Calculations with WC in GPAW gave the electron affinity, ionisation energy and band gap of the 11 films with (11-20) faces in this table. Structures: relaxed with PBEsol before the calculations reported here.

| crystal | crystal structure | film | electron affinity (eV) | ionisation energy (eV) | band gap (eV) |
|---|---|---|---|---|---|
| BiSb(11-20) | R3m | 6.7 Å | 4.35 | 4.53 | 0.2 |
| BaPbH6(11-20) | R-3m | 7.2 Å | 4.24 | 4.71 | 0.5 |
| B2CS(11-20) | R3m | 8.7 Å | 4.20 | 4.75 | 0.6 |
| Y6Sc3Al3S4O14(11-20) | – | 8 Å, S at the surface | 4.10 | 7.19 | 3.1 |
| CdZnS2(11-20) | – | 8 Å, S at the surface | 4.00 | 6.13 | 2.1 |
| GaInBiSb(11-20) | R3m | 9.1 Å | 3.94 | 4.37 | 0.4 |
| Zn2TeS(11-20) | R3m | 8.1 Å | 3.58 | 5.49 | 1.9 |
| In3SbPN(11-20) | P3m1 | 4.0 Å | 3.52 | 5.01 | 1.5 |
| LiGaO2(11-20) | R-3m | 7.3 Å | 3.38 | 5.85 | 2.5 |
| AlBN2(11-20) | P3m1 | 4.3 Å | 3.09 | 4.98 | 1.9 |
| LiCuBrCl(11-20) | P3m1 | 5.8 Å | 2.33 | 4.75 | 2.4 |

- At 7.19 eV, the ionisation energy of Y6Sc3Al3S4O14(11-20) is the highest. At 4.37 eV, that of GaInBiSb(11-20) is the lowest.
- Crystals with a larger band gap mostly have a higher ionisation energy.
- LiCuBrCl(11-20) and Zn2TeS(11-20) go against it. Although the band gap of LiCuBrCl(11-20) (2.4 eV) is larger than that of Zn2TeS(11-20) (1.9 eV), its ionisation energy (4.75 eV) is lower than the 5.49 eV of Zn2TeS(11-20).
- Split the table: 4 crystals contain sulfur, with a mean ionisation energy of 5.89 eV. The others average 4.89 eV.